The table below lists the band gap, density, effective electron mass and formation energy of 9 crystals that contain phosphorus. All values were calculated with PBEsol in VASP.

```
crystal,band gap (eV),density (g/cm³),electron mass (mₑ),formation energy (eV/atom)
Zn4Sn4SbP7 (P1),0.3,4.794,0.05,-0.14
MgSnSbP (I2_12_12_1),0.4,4.223,0.07,-0.16
Al2In4As3P3 (Pmm2),0.6,4.615,0.06,-0.28
Ga8As5P3 (R3m),0.8,4.909,0.06,-0.34
Al3GaIn3P7 (R3m),0.9,3.761,0.14,-0.36
Al3Ga5As4P4 (R3m),0.9,4.122,0.10,-0.41
LiZnPTeSe3 (P1),1.1,4.326,0.82,-0.40
Ca2PH3O6 (P-62m),1.3,2.841,0.50,-2.03
Al7GaP8 (R3m),1.4,2.573,0.33,-0.55
```

Of the crystals listed, Al7GaP8 has the largest band gap, at 1.4 eV, and Zn4Sn4SbP7 has the smallest band gap, at 0.3 eV. The formation energy and the band gap tend to run in opposite directions here. Where the formation energy is higher, the band gap is mostly smaller. One exception is LiZnPTeSe3. Its formation energy is higher than that of Al3Ga5As4P4 (-0.40 eV/atom against -0.41 eV/atom), yet its band gap is larger (1.1 eV against 0.9 eV).

Calculated band gaps at the PBEsol level are usually below the measured ones.